A table of distance to the site's neighbours and change in volume per atom for point defects in crystals that contain arsenic

Calculated values of distance to the site's neighbours and change in volume per atom for 10 point defects in crystals that contain arsenic are collected in the table. All calculations used PBE and were run in the unnamed plane-wave code.

```
crystal,crystal structure,defect,mean distance to neighbours (Å),change in volume (%)
Al2In2AsP3,Pmm2,"Cd-doped, cell of 32 atoms",2.5781,1.386
Ga3As2P,P3m1,"Se-doped, +0.5% biaxial strain in the (0001) plane, cell of 24 atoms",2.5958,1.072
Al2In2As3P,Fmm2,10% Hg,2.6326,-0.167
GaB2Sb2As,P3m1,"Si-doped, cell of 24 atoms",2.5479,4.427
KBa2AsBr2,P-6m2,"Lu-doped, cell of 24 atoms",3.3851,-2.172
Ga2InAs2P,P3m1,5.56% Si,2.3959,0.189
Ga5In2As2P5,R3m,25% Se,2.5759,1.583
Ba3BAsO3,P6_3/mmc,5.56% F,1.4995,0.132
Al5As2P3,R3m,"Sn-doped, cell of 40 atoms",2.6128,1.340
Al2In2Sb3As,Pm,"Te-doped, cell of 32 atoms",2.8816,2.430
```

Between the change in volume per atom and the distance to the site's neighbours of these crystals there is no clear connection. The smallest distance to the site's neighbours, 1.4995 Å, belongs to Ba3BAsO3 with 5.56% F, and the largest, 3.3851 Å, to Lu-doped KBa2AsBr2.